Films with (010) faces: surface energy and minimum direct gap

For 15 films with (010) faces we have calculated the surface energy and minimum direct gap with PBEsol, using GPAW, and the results are collected in the following table.

```
crystal           crystal structure    film  surface energy (J/m²)  minimum direct gap (eV)
Na2SO4(010)                    Fddd   4.9 Å                  0.289                    4.620
SiGeO4(010)                  Pmn2_1  17.3 Å                  0.951                    3.027
SnSiO4(010)                      Pc  10.7 Å                  0.735                    2.935
Na2Zn2S3(010)                P2_1/c   3.5 Å                  0.379                    2.587
AlInO3(010)                      Cc   6.1 Å                  1.281                    2.123
Cd3TeSeS(010)                    Cm   4.3 Å                  0.275                    2.002
In2IBr(010)                    Amm2   4.6 Å                  0.131                    1.822
AlGaInAs3(010)                   Cm   4.1 Å                  0.557                    1.759
AlGa4SbAs4(010)                  Cm   8.1 Å                  0.668                    0.876
Al4Sb2AsP(010)                   Cm  10.4 Å                  0.691                    0.822
Ge3SnTe2Se2(010)                 Cm   8.2 Å                  0.304                    0.670
AlInAsP(010)                     Pm   6.1 Å                  0.766                    0.503
In3SbP2(010)                   Imm2  19.4 Å                  0.688                    0.344
Ag2O3(010)                     Fdd2   9.6 Å                  1.169                    0.342
Rb2CaHfSe4(010)                C2/m  10.1 Å                  0.447                    0.301
```

The minimum direct gap is largest for Na2SO4(010), where it reaches 4.620 eV, and smallest for Rb2CaHfSe4(010), where it comes to 0.301 eV. Comparing the surface energy with the minimum direct gap, we find no clear pattern connecting the two for these crystals. If we separate out the 3 crystals that contain sulfur, their mean minimum direct gap comes to 3.070 eV, compared with 1.294 eV for the others.